Listed here are the density and mean nearest-neighbour distance of 6 crystals that contain indium, as obtained from MACE-MPA-0 calculations run in MACE. Unlike the other columns, the mean atomic mass is taken from the formula, not from the calculations.

```
crystal            mean atomic mass (u)  density (g/cm³)  mean nearest-neighbour distance (Å)
Co3InN (Pm-3m)                     61.1            8.982                                 2.08
Li2LuIn (Heusler)                  75.9            6.490                                 2.93
InCuGe2O6 (R3)                     42.0            6.211                                 1.95
In4Sb3N (P-4m2)                   104.8            5.847                                 2.63
AlGaIn2S6 (R3)                     51.9            4.227                                 2.47
Al4Ga2InAs6P (Cm)                  60.2            4.191                                 2.46
```

- As a rule, the mean atomic mass is higher where the mean nearest-neighbour distance is larger, though the rule is not strict.
- The tendency does not hold for AlGaIn2S6 and Co3InN. With 2.47 Å against 2.08 Å, AlGaIn2S6 has the larger mean nearest-neighbour distance, but with 51.9 u against 61.1 u, its mean atomic mass is lower.
- The largest mean nearest-neighbour distance in the table belongs to Li2LuIn, at 2.93 Å. The smallest belongs to InCuGe2O6, at 1.95 Å.

It should be remembered that not all of these crystals need be makeable. The calculations do not decide this, and some exist only on paper.